## Results for crystals that contain sulfur: effective hole mass, volume per atom and elastic constant C11

For each of 19 crystals that contain sulfur, the effective hole mass, volume per atom and elastic constant C11 were calculated with PBE using the unnamed plane-wave code and are given in the table below. Calculations of this kind say nothing about whether each crystal can be made, and some of these crystals exist only on paper.

\begin{tabular}{lrrr}
\hline
crystal & hole mass (mₑ) & volume per atom (Å³) & C11 (GPa) \\
\hline
BeCd2Se2S (I-4m2) & 0.3 & 23.94 & 88.45 \\
Zn3HgSeS3 (P3m1) & 0.3 & 22.57 & 92.17 \\
CdS (P6\_3mc) & 0.3 & 26.02 & 78.55 \\
Zn3CdSe2S2 (P3m1) & 0.3 & 23.24 & 88.97 \\
Zn2Cd2SeS3 (P3m1) & 0.3 & 23.85 & 81.82 \\
ZnS (P6\_3mc) & 0.4 & 20.17 & 116.78 \\
VAu3Se3S (R3m) & 0.4 & 27.32 & 49.94 \\
Mg3ZnHg2S6 (P3m1) & 0.5 & 23.83 & 79.69 \\
Al2CS (R3m) & 0.5 & 15.72 & 217.72 \\
ScBS3 (R-3c) & 0.6 & 19.46 & 137.62 \\
Mg2ZrTiS6 (R3) & 0.6 & 20.37 & 120.53 \\
Al3GaS6 (R3) & 0.7 & 17.83 & 165.30 \\
ScGaAu2S4 (P-3m1) & 0.7 & 22.01 & 76.90 \\
Li3SI (R3) & 0.8 & 21.25 & 46.77 \\
LiSbS3 (R3c) & 0.8 & 20.73 & 75.36 \\
CsS2O6 (R-3m) & 0.8 & 11.53 & 238.44 \\
TaAgS3 (R3c) & 0.9 & 20.67 & 109.91 \\
Na3SI (Pm-3m) & 1.0 & 30.18 & 43.53 \\
Cr2CdS4 (spinel) & 1.7 & 19.57 & 111.27 \\
\hline
\end{tabular}

Sorting by elastic constant C11 shows a tendency: a higher elastic constant C11 is usually paired with a smaller volume per atom. One exception is BeCd2Se2S against Li3SI: BeCd2Se2S has the higher elastic constant C11 (88.45 GPa against 46.77 GPa), yet its volume per atom is larger (23.94 Å³ against 21.25 Å³).

Zn3CdSe2S2 also runs against the tendency. Its elastic constant C11 is higher than that of LiSbS3 (88.97 GPa against 75.36 GPa), yet its volume per atom is larger than that of LiSbS3 (23.24 Å³ against 20.73 Å³). Of all entries, CsS2O6 has the highest elastic constant C11 (238.44 GPa). The lowest belongs to Na3SI (43.53 GPa).